Computed maximum zone-centre phonon frequency without LO shift, minimum optical phonon frequency and mean nearest-neighbour distance of crystals that contain gallium

This file holds maximum zone-centre phonon frequency without LO shift, minimum optical phonon frequency and mean nearest-neighbour distance for 11 crystals that contain gallium. The values come from PET-OMat-S calculations run in UPET.

```
crystal,"max. phonon at Γ, no LO shift (cm⁻¹)",min. optical phonon at Γ (cm⁻¹),mean nearest-neighbour distance (Å)
Ga3Au (Pm-3n),207.1,-37.67,2.7355
LaSmCrGa6 (F-43m),236.8,68.71,2.6572
GaAlSb2 (P2/m),364.9,34.44,2.6282
GaNi4Sn2Sb (I4/mmm),227.6,-104.10,2.5192
Ga3AlAs4 (I-42m),343.2,76.80,2.4855
Ti3Ga2Pt3B (Amm2),458.9,19.41,2.4590
GaCuSe2 (I-42d),229.5,59.53,2.4394
Sc7GaN8 (R-3m),644.0,70.34,2.2386
Y2AlGa3N6 (P3m1),641.2,-152.49,2.2020
YGaN2 (I4_1/amd),605.3,-240.38,2.0663
Ga2O3 (R-3c),643.5,136.22,1.9539
```

Knowing the maximum zone-centre phonon frequency without LO shift of a crystal here does not help predict its minimum optical phonon frequency. 3 crystals in the table contain nitrogen. Their mean minimum optical phonon frequency is -107.51 cm⁻¹, against 31.67 cm⁻¹ for the rest. Sc7GaN8 and Y2AlGa3N6 are close in maximum zone-centre phonon frequency without LO shift, with 644.0 cm⁻¹ and 641.2 cm⁻¹. Still, their values of minimum optical phonon frequency are far apart, 70.34 cm⁻¹ and -152.49 cm⁻¹. A negative phonon frequency in this table is an imaginary frequency. It shows that the structure, as given, is not stable. Whether a crystal can be made is not shown by these calculations. Some entries are known only in theory.